# Crystals of space group Imma that contain cadmium: mean nearest-neighbour distance, formation energy and band gap

This report covers 10 crystals of space group Imma that contain cadmium. Their mean nearest-neighbour distance, formation energy and band gap were obtained from PBEsol calculations carried out with VASP.

```
crystal	mean nearest-neighbour distance (Å)	formation energy (eV/atom)	band gap (eV)
CdNiO4	1.740	-0.60	0.00
CdAl2O4	1.889	-2.35	2.06
Cd2SiO4	1.918	-1.71	0.57
CdTiO3	2.004	-2.33	1.96
Cd2SnO4	2.120	-1.39	0.23
Cd3SiO	2.417	-0.11	0.00
CdCuAg	2.662	0.05	0.00
HfZnCd	2.800	-0.03	0.00
CdPbTe2	3.065	-0.30	0.00
CdPb3Te4	3.075	-0.33	0.00
```

The formation energy and the band gap broadly run against each other here. Where the formation energy is higher, the band gap is mostly smaller. The highest formation energy belongs to CdCuAg (0.05 eV/atom), the lowest formation energy to CdAl2O4 (-2.35 eV/atom).